## Table of outward shift of the neighbours, defect formation energy and maximum shift of a host atom for zinc vacancies in crystals that contain oxygen

The table lists outward shift of the neighbours, defect formation energy and maximum shift of a host atom for 12 zinc vacancies in crystals that contain oxygen, calculated with PBEsol in the unnamed code.

| crystal | crystal structure | defect | mean outward shift of neighbours (Å) | defect formation energy (eV) | max. shift of a host atom (Å) |
|---|---|---|---|---|---|
| ZnGa2O4 | spinel | Zn vacancy, cell of 27 atoms | 0.11 | 6.6 | 0.1 |
| MgZnO2 | R-3m | Zn vacancy, cell of 51 atoms | 0.13 | 5.0 | 0.1 |
| MgZn3O4 | Cm | Zn vacancy (site 3 of 3), −2.4% biaxial strain in the (11-20) plane, cell of 31 atoms | 0.13 | 5.6 | 0.1 |
| ScZnAlO4 | R3m | Zn vacancy, cell of 27 atoms | 0.15 | 5.9 | 0.2 |
| Zn2BiSbO6 | R-3 | Zn vacancy, cell of 39 atoms | 0.16 | 4.4 | 0.3 |
| Mg5ZnO6 | Amm2 | Zn vacancy, cell of 47 atoms | 0.17 | 4.9 | 0.2 |
| Zn2CdO3 | P6_3mc | Zn vacancy (site 1 of 2), cell of 47 atoms | 0.18 | 5.4 | 0.2 |
| MgZn2O3 | P6_3mc | Zn vacancy (site 1 of 2), cell of 47 atoms | 0.19 | 5.7 | 0.3 |
| Mg2Zn5O7 | R3m | Zn vacancy (site 3 of 5), cell of 41 atoms | 0.22 | 5.5 | 0.2 |
| MgZn4Cd3O8 | Cm | Zn vacancy (site 1 of 3), cell of 31 atoms | 0.22 | 5.7 | 0.3 |
| ZnO | P4_2/mnm | Zn vacancy, +3% biaxial strain in the (001) plane, cell of 31 atoms | 0.27 | 2.4 | 0.4 |
| CaZn5O6 | P3m1 | Zn vacancy (site 4 of 5), cell of 35 atoms | 0.31 | 5.4 | 0.3 |

The table shows a tendency for the outward shift of the neighbours to be larger in crystals whose maximum shift of a host atom is larger. An exception is the Zn vacancy in Zn2BiSbO6: its maximum shift of a host atom is larger than that of the Zn vacancy in Mg2Zn5O7 (0.3 Å against 0.2 Å), but its outward shift of the neighbours is smaller (0.16 Å against 0.22 Å). Across the table, the outward shift of the neighbours ranges from 0.11 Å for the Zn vacancy in ZnGa2O4 to 0.31 Å for the Zn vacancy in CaZn5O6.